Ran 11 point defects in crystals that contain titanium in UPET 0.3.1 with PET-OMat-S. The table lists the resulting outward shift of the neighbours and maximum shift of a host atom.

```
crystal     crystal structure                                                      defect  mean outward shift of neighbours (Å)  max. shift of a host atom (Å)
Ti2Ni            antifluorite                         Ni-on-Ti antisite, cell of 24 atoms                                  0.11                           0.23
Hf2Ti2NbN5               Imm2                   N vacancy (site 5 of 5), cell of 49 atoms                                  0.01                           0.08
TiC                  P6_3/mmc                                Ti vacancy, cell of 31 atoms                                  0.10                           0.11
TiInF4                  P-43m                                In vacancy, cell of 23 atoms                                  0.18                           0.18
SrTiO3                    R3m                                Ti vacancy, cell of 34 atoms                                  0.14                           0.22
TiH                 rock salt                                 H vacancy, cell of 53 atoms                                 −0.03                           0.03
TiPtSi2                    Pm                  Si vacancy (site 1 of 8), cell of 31 atoms                                  0.00                           0.18
TiVO4                 P-42_1m                          V-on-Ti antisite, cell of 24 atoms                                 −0.01                           0.03
Ti                        fcc                                Ti vacancy, cell of 26 atoms                                  0.06                           0.06
TiNbO4                   Pmma                                Ti vacancy, cell of 23 atoms                                  0.20                           0.46
TiNbAl2Ru4               R-3m  Ru vacancy (next to 4 Al, 3 Nb and 1 Ti), cell of 31 atoms                                 −0.04                           0.07
```

Crystals with a larger maximum shift of a host atom mostly have a larger outward shift of the neighbours too. Not without exceptions. Not all pairs follow. For the Ni-on-Ti antisite in Ti2Ni, maximum shift of a host atom is 0.23 Å and outward shift of the neighbours is 0.11 Å. For the In vacancy in TiInF4, maximum shift of a host atom is 0.18 Å and outward shift of the neighbours is 0.18 Å. So the larger maximum shift of a host atom comes with the smaller outward shift of the neighbours here. A further exception is the Si vacancy in TiPtSi2 versus the Ti vacancy in Ti. The Si vacancy in TiPtSi2 has maximum shift of a host atom 0.18 Å and outward shift of the neighbours 0.00 Å. The Ti vacancy in Ti has maximum shift of a host atom 0.06 Å and outward shift of the neighbours 0.06 Å. The larger maximum shift of a host atom goes with the smaller outward shift of the neighbours here too.